The following table gives the density of states near the Fermi level, work function and surface energy of 9 films with (10-11) faces, as calculated with PBE in GPAW 26.7.0.

| crystal | crystal structure | film | DOS within 0.2 eV of the Fermi level (states/eV per atom) | work function (eV) | surface energy (J/m²) |
|---|---|---|---|---|---|
| Rh(10-11) | hcp | 4.2 Å | 2.196 | 4.99 | 2.08 |
| IrTe2(10-11) | CdI2 type | 8.6 Å | 0.708 | 4.86 | 0.54 |
| Ni3S2(10-11) | R32 | 12.2 Å | 0.535 | 4.63 | 0.66 |
| Cu(10-11) | hcp | 9.8 Å | 0.350 | 4.59 | 1.38 |
| ZrCo6Ge6(10-11) | P6/mmm | 3.8 Å | 0.987 | 4.56 | 1.43 |
| Bi(10-11) | R-3m | 18.9 Å | 0.279 | 4.25 | 0.32 |
| In2Sb3(10-11) | P-3m1 | 14.3 Å | 0.329 | 4.24 | 0.21 |
| In(10-11) | R-3m | 8.6 Å | 0.497 | 3.90 | 0.28 |
| NaIn2(10-11) | P6/mmm | 5.5 Å | 0.727 | 3.35 | 0.33 |

The highest density of states near the Fermi level in the table was found for Rh(10-11) (2.196 states/eV per atom), the lowest for Bi(10-11) (0.279 states/eV per atom). In most cases, a higher surface energy was accompanied by a higher density of states near the Fermi level. An exception to this tendency was Cu(10-11): its surface energy was higher than that of NaIn2(10-11) (1.38 J/m² against 0.33 J/m²), yet its density of states near the Fermi level was lower (0.350 states/eV per atom against 0.727 states/eV per atom).